Below are the mean nearest-neighbour distance, formation energy and density of 7 crystals that contain sulfur, obtained from optB88-vdW calculations in CP2K. Unlike the other columns, the mean atomic mass comes from the formula, not from the calculations.

| crystal | mean nearest-neighbour distance (Å) | formation energy (eV/atom) | mean atomic mass (u) | density (g/cm³) |
|---|---|---|---|---|
| PtSeS (P2_1/m) | 2.459 | −0.4375 | 102.04 | 8.2 |
| CdPbS2 (P4/mmm) | 2.903 | −0.6574 | 95.93 | 6.5 |
| TaWS4 (P-3m1) | 2.450 | −1.1934 | 82.17 | 7.2 |
| NbSnS4 (P-6m2) | 2.573 | −0.7012 | 56.64 | 4.4 |
| PdSiS3 (C2/m) | 2.197 | −0.6804 | 46.14 | 3.7 |
| SrS3 (Aea2) | 2.342 | −1.3003 | 45.95 | 3.0 |
| ZnSiS3 (R3m) | 2.332 | −0.6182 | 37.93 | 3.3 |

Ordered by mean atomic mass, the crystals fall roughly into the same order of mean nearest-neighbour distance. Compared with CdPbS2, PtSeS has a higher mean atomic mass (102.04 u against 95.93 u) but a smaller mean nearest-neighbour distance (2.459 Å against 2.903 Å), contrary to the trend. CdPbS2 has the largest mean nearest-neighbour distance in the table, at 2.903 Å, and PdSiS3 the smallest, at 2.197 Å.